Values of volume per atom, band gap and birefringence for 7 crystals that contain oxygen are given below. They were computed with VASP using SG4.

| crystal | volume per atom (Å³) | band gap (eV) | birefringence, extraordinary less ordinary index |
|---|---|---|---|
| Mg2Al3GaO8 (R-3m) | 9.72 | 4.411 | 0.03 |
| Mg2AlGa3O8 (R-3m) | 10.19 | 3.485 | -0.03 |
| GeO2 (P3_121) | 13.79 | 3.448 | 0.03 |
| BaZrO3 (cubic perovskite) | 14.62 | 3.179 | 0.00 |
| Ba2MgO3 (P-3m1) | 16.53 | 2.005 | -0.01 |
| SrBiAsO6 (P312) | 14.33 | 1.704 | -0.37 |
| AlAgO2 (R-3m) | 10.93 | 1.493 | -0.17 |

Crystals that contain magnesium (3 entries) have a mean birefringence of 0.00, the others one of -0.13. The data show a general tendency for band gap to increase as birefringence increases. BaZrO3 and Mg2AlGa3O8 do not follow this tendency. The birefringence of BaZrO3 is higher (0.00 vs. -0.03), yet its band gap is smaller than that of Mg2AlGa3O8 (3.179 eV vs. 3.485 eV).

The data say nothing about whether the crystals can be prepared. Some of them are purely hypothetical.